## Comparing elastic constant C33, shear modulus and formation energy across crystals of four elements

In this example we look at 10 crystals of four elements. For each of them the table gives the elastic constant C33, shear modulus and formation energy, all calculated with PET-OMAD-S using UPET.

```
crystal              C33 (GPa)  shear modulus (GPa)  formation energy (eV/atom)
Mg3CdTeS3 (P3m1)            75                 14.9                       -1.04
KLi3H8N4 (I-4)              46                  6.4                       -0.53
TaNb4CN4 (P3m1)            672                178.5                       -1.16
In3AgAs2Se2 (P-4m2)         67                 19.2                       -0.28
TiWSeS (P3m1)              312                101.8                       -0.66
MgCd5Se3S3 (P3m1)           85                 15.1                       -0.71
Ti3Nb3Al2C4 (P3m1)         299                117.2                       -0.75
SrAlGeH (P3m1)              59                 37.6                       -0.54
Ti2NbW3N6 (P3m1)           662                196.4                       -0.98
Al3Ga3Sb2As4 (P3m1)        119                 33.2                       -0.26
```

Reading down the column, we find that the elastic constant C33 is highest for TaNb4CN4, at 672 GPa, and lowest for KLi3H8N4, at 46 GPa. There is a clear trend between the elastic constant C33 and the shear modulus. On the whole, the crystals with a higher elastic constant C33 also show a higher shear modulus. We should not expect the rule to hold for every pair. For MgCd5Se3S3 and SrAlGeH, the elastic constant C33 values are 85 GPa and 59 GPa, so MgCd5Se3S3 has the higher one, but the shear modulus values are 15.1 GPa and 37.6 GPa, and the shear modulus of MgCd5Se3S3 is lower.